Tabulated lattice parameter c and maximum zone-centre phonon frequency without LO shift for crystals of space group R3m that contain carbon

The following table gives the calculated lattice parameter c and maximum zone-centre phonon frequency without LO shift of 9 crystals of space group R3m that contain carbon. The calculations were carried out with PBEsol in GPAW.

```
crystal,c (Å),"max. phonon at Γ, no LO shift (cm⁻¹)"
TaSiC2,16.577,718.96
Ge3C,18.279,623.75
In2TeC,21.615,500.97
VSiC2,15.781,775.31
LaLuCO,17.615,532.05
NbSiC2,16.565,705.50
ZrSiC2,16.860,760.76
SiSnC2,16.375,807.30
HfSiC2,16.726,780.61
```

A tendency is seen for the maximum zone-centre phonon frequency without LO shift to decrease as the lattice parameter c increases: crystals with a larger lattice parameter c mostly show a lower maximum zone-centre phonon frequency without LO shift. An exception is provided by ZrSiC2 and NbSiC2. The lattice parameter c is larger for ZrSiC2, at 16.860 Å compared with 16.565 Å, yet the maximum zone-centre phonon frequency without LO shift of ZrSiC2 is higher, at 760.76 cm⁻¹ compared with 705.50 cm⁻¹. When one element is exchanged for its heavier homologue down the group, as in VSiC2 775.31 cm⁻¹, NbSiC2 705.50 cm⁻¹, TaSiC2 718.96 cm⁻¹, the maximum zone-centre phonon frequency without LO shift does not change in a single direction.